Summary of density and volume per atom across crystals of space group I-4m2

I've put the density and volume per atom of 6 crystals of space group I-4m2 into the table below. The figures come from HSE06 calculations run in the unnamed code. Unlike the other values, the mean atomic mass does not depend on the calculations, only on the formula.

| crystal | density (g/cm³) | mean atomic mass (u) | volume per atom (Å³) |
|---|---|---|---|
| SnPb | 9.126 | 163.0 | 29.65 |
| In3AsN2 | 6.490 | 74.6 | 19.08 |
| Ga3AsN2 | 5.930 | 52.0 | 14.57 |
| Sc2GeTe4 | 5.525 | 96.1 | 28.89 |
| ZnBeTeSe | 5.130 | 70.2 | 22.74 |
| Al3AsN2 | 3.739 | 30.6 | 13.61 |

The volume per atom is largest for SnPb, at 29.65 Å³, and smallest for Al3AsN2, at 13.61 Å³. The table suggests that the volume per atom tends to be larger in crystals whose mean atomic mass is higher, at least as a rule. The trend breaks down for In3AsN2 and ZnBeTeSe. Although In3AsN2 has the higher mean atomic mass of the two (74.6 u and 70.2 u), its volume per atom is smaller than that of ZnBeTeSe (19.08 Å³ and 22.74 Å³).